Below are calculated lattice parameter c, lattice parameter b and formation energy for 15 crystals of space group P2. The calculations used PET-OMat-S+D3(BJ) and ran in UPET.

\begin{tabular}{lrrr}
\hline
crystal & c (Å) & b (Å) & formation energy (eV/atom) \\
\hline
Cu2WSe2S2 & 5.4343 & 5.43 & -0.34 \\
TaGaCl8 & 6.0622 & 8.18 & -1.53 \\
TaAlCl8 & 6.0671 & 8.19 & -1.68 \\
TaInCl8 & 6.0963 & 7.81 & -1.50 \\
HfVCl8 & 6.2007 & 7.24 & -1.76 \\
HfTiCl8 & 6.2031 & 7.33 & -1.99 \\
ScTaCl8 & 6.2240 & 7.29 & -1.90 \\
YTaCl8 & 6.2301 & 7.43 & -1.96 \\
HfSnCl8 & 6.3222 & 7.40 & -1.68 \\
ZrHfCl8 & 6.3232 & 7.41 & -2.13 \\
TaAsCl8 & 6.3567 & 7.34 & -1.38 \\
TaBiCl8 & 6.5133 & 7.60 & -1.47 \\
YTaBr8 & 6.5970 & 7.81 & -1.55 \\
TaSbCl8 & 6.6111 & 7.41 & -1.44 \\
WMoSi4 & 7.9121 & 6.54 & -0.50 \\
\hline
\end{tabular}

In this set, the lattice parameter c does not track the formation energy. The two seem unrelated. Group the crystals by whether they contain chlorine. The 12 that do have a mean formation energy of −1.70 eV/atom. The others have −0.80 eV/atom. At the top for formation energy stands Cu2WSe2S2, with −0.34 eV/atom. At the bottom stands ZrHfCl8, with −2.13 eV/atom.